# Computed net spin moments per atom of crystals that contain carbon

In this experiment 9 crystals that contain carbon were calculated with r2SCAN in VASP 6.6.1, and their net spin moments per atom are set out below. Structural relaxation preceded these calculations and was done with PBE. The column of mean atomic mass derives from the formula alone, not from the calculations.

```
crystal,mean atomic mass (u),net moment per atom (μB)
Hf4V2C3N3 (Pm),74.49,0.195
Ti2WMoC2N2 (Pm),53.45,0.242
VMnAlC (P3m1),36.22,0.699
FeCO3 (R-3c),23.17,0.800
ScFe5Sn2C2 (I4/mmm),58.56,1.198
GdB2C2 (P4/mbm),40.58,1.415
Mn6AlGaC2 (P4/mmm),45.04,1.627
Mn6AlGaC2 (Fm-3m),45.04,1.657
Fe4C (Pm-3m),47.08,2.079
```

As far as this table goes, the mean atomic mass does not follow the net spin moment per atom in any clear way. No crystal in the table exceeds Fe4C in net spin moment per atom (2.079 μB), and none falls below Hf4V2C3N3 (0.195 μB).